Computed outward shift of the neighbours, maximum shift of a host atom, maximum gap near the Fermi level and defect formation energy for a set of point defects in crystals that contain carbon

For 6 point defects in crystals that contain carbon, the table reports outward shift of the neighbours, maximum shift of a host atom, maximum gap near the Fermi level and defect formation energy as obtained from calculations with LDA. These calculations were carried out in the unnamed plane-wave code.

| crystal | crystal structure | defect | mean outward shift of neighbours (Å) | max. shift of a host atom (Å) | max. gap near the Fermi level (eV) | defect formation energy (eV) |
|---|---|---|---|---|---|---|
| CaCN2 | R-3m | C vacancy, cell of 51 atoms | -0.6 | 0.6 | 2.05 | 3.3 |
| Si7SnC8 | F-43m | C vacancy (next to 3 Si and 1 Sn), cell of 31 atoms | 0.0 | 0.5 | 0.72 | 2.2 |
| Si3SnC4 | P-43m | Sn-on-Si antisite, cell of 64 atoms | 0.2 | 0.2 | 1.64 | 2.4 |
| SiSn3C4 | P-43m | C vacancy, cell of 31 atoms | 0.0 | 0.2 | 1.10 | 1.6 |
| K2PdC2 | P-3m1 | C vacancy, cell of 29 atoms | -0.7 | 0.8 | 0.59 | 3.6 |
| Al4C3 | R-3m | C vacancy (5-fold site), cell of 27 atoms | 0.0 | 0.3 | 1.12 | 2.9 |

The data show a tendency for the maximum shift of a host atom and the defect formation energy to move together. A crystal with a larger maximum shift of a host atom mostly has a higher defect formation energy. One exception concerns the C vacancy in Si7SnC8 and the Sn-on-Si antisite in Si3SnC4. Of the two, the C vacancy in Si7SnC8 has the larger maximum shift of a host atom, at 0.5 Å compared with 0.2 Å. Its defect formation energy of 2.2 eV is nevertheless lower than the 2.4 eV found for the Sn-on-Si antisite in Si3SnC4. The 3 crystals that contain silicon have a mean defect formation energy of 2.1 eV. The remaining crystals average 3.3 eV. The C vacancy in K2PdC2 shows the highest defect formation energy in the table, with 3.6 eV. The C vacancy in SiSn3C4 lies at the other end, with 1.6 eV.

Each defect is taken as neutral. Its energy is defined for atoms exchanged with the pure elements.